# Table of volume per atom and density for elemental crystals

The table lists 9 elemental crystals with their volume per atom and density. All values were calculated with PBE+D4 in GPAW.

| crystal | structure | volume per atom (Å³) | density (g/cm³) |
|---|---|---|---|
| Sm | hcp | 37.1 | 6.7 |
| Bi | bcc | 30.1 | 11.5 |
| Sn | bcc | 26.0 | 7.6 |
| Se | P3_121 | 24.3 | 5.4 |
| Sc | I4/mmm | 24.0 | 3.1 |
| Sc | hcp | 23.8 | 3.1 |
| Ti | hcp | 17.1 | 4.7 |
| V | bcc | 13.3 | 6.4 |
| Ni | fcc | 10.7 | 9.1 |

No clear pattern connects the volume per atom with the density in this table. The density of a crystal follows from two numbers. One is the mean atomic mass in u. The other is the volume per atom in Å³. Their ratio, times 1.6605, is the density in g/cm³.